### On the lattice parameter c and formation energy of crystals of space group Amm2 that contain arsenic

For 9 crystals of space group Amm2 that contain arsenic, the table gives the lattice parameter c and formation energy as calculated with LDA in GPAW.

```
crystal,c (Å),formation energy (eV/atom)
Al4AsP3,10.967,-0.570
Al4SbAs2P,11.398,-0.382
Al4GaIn3As8,11.521,-0.343
Al5In3As8,11.529,-0.364
Al2In4B2SbAs7,11.543,-0.049
Al2In4B2Sb3As5,11.774,0.012
Al2In2SbAs3,11.850,-0.257
Ga2In2SbAs3,11.906,-0.190
Al2In4B2Sb7As,12.154,0.104
```

With 12.154 Å, Al2In4B2Sb7As has the largest lattice parameter c of all, while the lattice parameter c of Al4AsP3, 10.967 Å, is the smallest in the table. In most cases, where the lattice parameter c is larger, the formation energy is higher too. Compare Al2In2SbAs3 and Al2In4B2SbAs7: the first has the larger lattice parameter c, 11.850 Å against 11.543 Å, but its formation energy is lower, -0.257 eV/atom against -0.049 eV/atom. The comparison of Ga2In2SbAs3 with Al2In4B2Sb3As5 gives one more exception. The lattice parameter c is larger for Ga2In2SbAs3 (11.906 Å) than for Al2In4B2Sb3As5 (11.774 Å), whereas Ga2In2SbAs3's formation energy of -0.190 eV/atom is lower than the 0.012 eV/atom found for Al2In4B2Sb3As5. Al5In3As8 and Al2In4B2SbAs7 have nearly the same lattice parameter c, 11.529 Å and 11.543 Å, but clearly different formation energy: -0.364 eV/atom against -0.049 eV/atom. The 6 crystals that contain antimony have a mean lattice parameter c of 11.771 Å, the others one of 11.339 Å.